# Computed Poisson's ratio and volume per atom for a set of crystals of space group F-43m

Listed below are 13 crystals of space group F-43m, each with its Poisson's ratio and volume per atom as calculated with SevenNet-l3i5 in SevenNet.

| crystal | Poisson's ratio | volume per atom (Å³) |
|---|---|---|
| NaLiTi4O8 | 0.340 | 11.4 |
| MgGa4CdO8 | 0.338 | 11.4 |
| MgSc4ZnO8 | 0.293 | 12.2 |
| Sc4ZnCdO8 | 0.321 | 12.8 |
| ZrNi4Pd | 0.335 | 13.1 |
| BaSrLiReO6 | 0.293 | 13.3 |
| BaSrHfTiO6 | 0.258 | 13.6 |
| BaSrScTaO6 | 0.257 | 14.0 |
| MgZrAlRu | 0.448 | 17.3 |
| MgZnAl4Se8 | 0.324 | 22.3 |
| CsLiWO4 | 0.341 | 22.9 |
| Lu4MgHgS8 | 0.338 | 24.2 |
| CsRbTiCl6 | 0.312 | 31.5 |

Between BaSrScTaO6 and MgZrAlRu lies the full spread in Poisson's ratio, from 0.257 to 0.448. Across these crystals, the Poisson's ratio does not follow the volume per atom in any evident way.